Fermi velocity and density of states near the Fermi level of elemental crystals

For 18 elemental crystals, the Fermi velocity and density of states near the Fermi level were calculated with r2SCAN in Quantum ESPRESSO, and the results are collected below. Before these calculations, the structures were relaxed with PBEsol, which is not the method used for the values themselves.

| crystal | mean Fermi velocity (×10⁵ m/s) | DOS within 0.2 eV of the Fermi level (states/eV per atom) |
|---|---|---|
| Ag (fcc) | 15.0 | 0.249 |
| Ag (bcc) | 14.6 | 0.264 |
| Au (I4/mmm) | 14.5 | 0.272 |
| Au (fcc) | 14.2 | 0.269 |
| Cu (fcc) | 11.8 | 0.277 |
| Hg (P6/mmm) | 11.6 | 0.161 |
| K (fcc) | 8.8 | 0.705 |
| Ir (fcc) | 8.4 | 0.838 |
| Ru (fcc) | 7.2 | 1.011 |
| Ta (fcc) | 5.8 | 1.150 |
| Mo (fcc) | 5.6 | 1.200 |
| Mo (hcp) | 5.5 | 1.170 |
| La (fcc) | 5.2 | 1.509 |
| W (fcc) | 5.0 | 1.237 |
| Hf (fcc) | 4.8 | 1.339 |
| Ta (P6/mmm) | 4.6 | 1.019 |
| Ba (bcc) | 4.5 | 1.148 |
| Y (hcp) | 2.9 | 1.790 |

The Fermi velocity and the density of states near the Fermi level largely run against each other: a higher Fermi velocity usually comes with a lower density of states near the Fermi level. Mo (fcc) and Ta (P6/mmm) provide a counterexample. The Fermi velocity of Mo (fcc) is higher (5.6 ×10⁵ m/s against 4.6 ×10⁵ m/s), but the density of states near the Fermi level of Mo (fcc) is higher (1.200 states/eV per atom against 1.019 states/eV per atom). At 1.790 states/eV per atom, the density of states near the Fermi level of Y is the highest in the table. At the other end stands Hg, whose density of states near the Fermi level of 0.161 states/eV per atom is the lowest.